## Values of mean nearest-neighbour distance and density in a set of crystals that contain phosphorus

The table lists the mean nearest-neighbour distance and density of 10 crystals that contain phosphorus, calculated with PET-MAD-S 1.6+D3(BJ) in UPET 0.3.1. The mean atomic mass was obtained from the formula of each crystal, not calculated.

| crystal | structure | mean atomic mass (u) | mean nearest-neighbour distance (Å) | density (g/cm³) |
|---|---|---|---|---|
| Al2SbP | P3m1 | 52 | 2.45 | 3.509 |
| Al2In2As3P | Cm | 67 | 2.46 | 4.576 |
| InB7P4N4 | Pmm2 | 23 | 1.60 | 3.010 |
| Al4AsP3 | Pm | 34 | 2.37 | 2.746 |
| In7Sb4P3 | R3m | 99 | 2.65 | 5.413 |
| Ga3CuP2Te2 | P-4m2 | 74 | 2.43 | 5.281 |
| SrIn2P2 | P6_3/mmc | 76 | 2.71 | 4.851 |
| GaAlP2 | Pmc2_1 | 40 | 2.35 | 3.269 |
| AlGa4Sb3AsP | Cm | 78 | 2.49 | 5.090 |
| Al5InAs2P4 | Cm | 44 | 2.39 | 3.318 |

The mean atomic mass is usually higher where the mean nearest-neighbour distance is larger. The trend does not hold for Al2SbP and Ga3CuP2Te2, among others: Al2SbP has the larger mean nearest-neighbour distance of the two (2.45 Å against 2.43 Å) but a lower mean atomic mass (52 u against 74 u). InB7P4N4 sits at the bottom of the mean nearest-neighbour distance range with 1.60 Å, and SrIn2P2 at the top with 2.71 Å.

The calculations say nothing about whether every one of these crystals can be made. Some are purely hypothetical.